Here we compare 15 films with (110) faces. We calculate their minimum direct gap and ionisation energy with PBE, using GPAW. The structures come from an earlier relaxation with PBEsol.

```json
[
  {"crystal": "HgTe(110)", "crystal structure": "–", "film": "12 Å, Te at the surface", "minimum direct gap (eV)": 0.5, "ionisation energy (eV)": 4.72},
  {"crystal": "AlP(110)", "crystal structure": "zinc blende", "film": "5.8 Å", "minimum direct gap (eV)": 0.5, "ionisation energy (eV)": 5.45},
  {"crystal": "Li3Sb(110)", "crystal structure": "Fm-3m", "film": "6.9 Å", "minimum direct gap (eV)": 0.6, "ionisation energy (eV)": 4.08},
  {"crystal": "AgCl(110)", "crystal structure": "rock salt", "film": "9.6 Å", "minimum direct gap (eV)": 1.0, "ionisation energy (eV)": 5.39},
  {"crystal": "In2Se3(110)", "crystal structure": "Imm2", "film": "11.6 Å", "minimum direct gap (eV)": 1.3, "ionisation energy (eV)": 5.65},
  {"crystal": "BAs(110)", "crystal structure": "zinc blende", "film": "10.1 Å", "minimum direct gap (eV)": 1.6, "ionisation energy (eV)": 5.13},
  {"crystal": "GaP(110)", "crystal structure": "zinc blende", "film": "9.6 Å", "minimum direct gap (eV)": 1.7, "ionisation energy (eV)": 5.29},
  {"crystal": "ZnTe(110)", "crystal structure": "zinc blende", "film": "17.3 Å", "minimum direct gap (eV)": 1.7, "ionisation energy (eV)": 5.09},
  {"crystal": "In2Ge2O7(110)", "crystal structure": "C2/m", "film": "5.2 Å", "minimum direct gap (eV)": 1.7, "ionisation energy (eV)": 7.26},
  {"crystal": "BeTe(110)", "crystal structure": "zinc blende", "film": "6.0 Å", "minimum direct gap (eV)": 1.8, "ionisation energy (eV)": 5.40},
  {"crystal": "ZnSe(110)", "crystal structure": "zinc blende", "film": "6.0 Å", "minimum direct gap (eV)": 2.1, "ionisation energy (eV)": 5.63},
  {"crystal": "MgO(110)", "crystal structure": "rock salt", "film": "8.9 Å", "minimum direct gap (eV)": 2.1, "ionisation energy (eV)": 4.64},
  {"crystal": "C(110)", "crystal structure": "diamond", "film": "6.3 Å, H-capped", "minimum direct gap (eV)": 2.3, "ionisation energy (eV)": 3.31},
  {"crystal": "SiC(110)", "crystal structure": "zinc blende", "film": "6.2 Å, H-capped", "minimum direct gap (eV)": 2.4, "ionisation energy (eV)": 5.17},
  {"crystal": "MgF2(110)", "crystal structure": "rutile", "film": "13.1 Å", "minimum direct gap (eV)": 6.1, "ionisation energy (eV)": 8.91}
]
```

Across the table, the ionisation energy and the minimum direct gap vary without a clear pattern between them. MgF2(110) has the highest ionisation energy in the table, 8.91 eV, and C(110) has the lowest ionisation energy, 3.31 eV.